## Results for sulfur-doped crystals: gap between filled and empty levels and maximum atomic spin moment

The 9 sulfur-doped crystals in the table below were calculated with HSE06@PBE in GPAW 26.7.0, and for each we give the gap between filled and empty levels and maximum atomic spin moment. The geometries used throughout were relaxed beforehand with PBE, a different method from the one used for the properties.

```
crystal    crystal structure                                                              defect  gap between filled and empty levels (eV)  max. spin moment of an atom (μB)
Si3N4                 P6_3/m                                           S-doped, cell of 28 atoms                                      1.70                              0.13
KIO4                  I4_1/a                                           S-doped, cell of 24 atoms                                      1.30                              0.15
Si5GeN8                   Pm                                           S-doped, cell of 28 atoms                                      1.19                              0.19
Ca3PbF8                Pm-3m                                           S-doped, cell of 24 atoms                                      1.42                              0.29
Li4BrCl3                Cmmm                                           S-doped, cell of 32 atoms                                      1.68                              0.38
CsK3Br4                Im-3m                                           S-doped, cell of 32 atoms                                      1.77                              0.43
MgHgF4                  Cmmm  S-doped, −0.8% biaxial strain in the (100) plane, cell of 24 atoms                                      1.81                              0.43
BaSrCl2F2               Imma                                           S-doped, cell of 24 atoms                                      1.92                              0.44
MgCl2               P4_2/mnm    S-doped, −1% biaxial strain in the (001) plane, cell of 24 atoms                                      2.45                              0.45
```

S-doped MgCl2 has the largest gap between filled and empty levels in the table, at 2.45 eV, and S-doped Si5GeN8 has the smallest gap between filled and empty levels, at 1.19 eV. Crystals with a larger maximum atomic spin moment tend to have a larger gap between filled and empty levels as well, though not necessarily without exceptions. One exception is given by S-doped Si5GeN8 and S-doped Si3N4: the maximum atomic spin moment is larger for S-doped Si5GeN8 (0.19 μB) than for S-doped Si3N4 (0.13 μB), while the gap between filled and empty levels is smaller for S-doped Si5GeN8 (1.19 eV) than for S-doped Si3N4 (1.70 eV). Splitting the table, we find a mean gap between filled and empty levels of 2.02 eV for the 3 crystals that contain chlorine and of 1.53 eV for all others.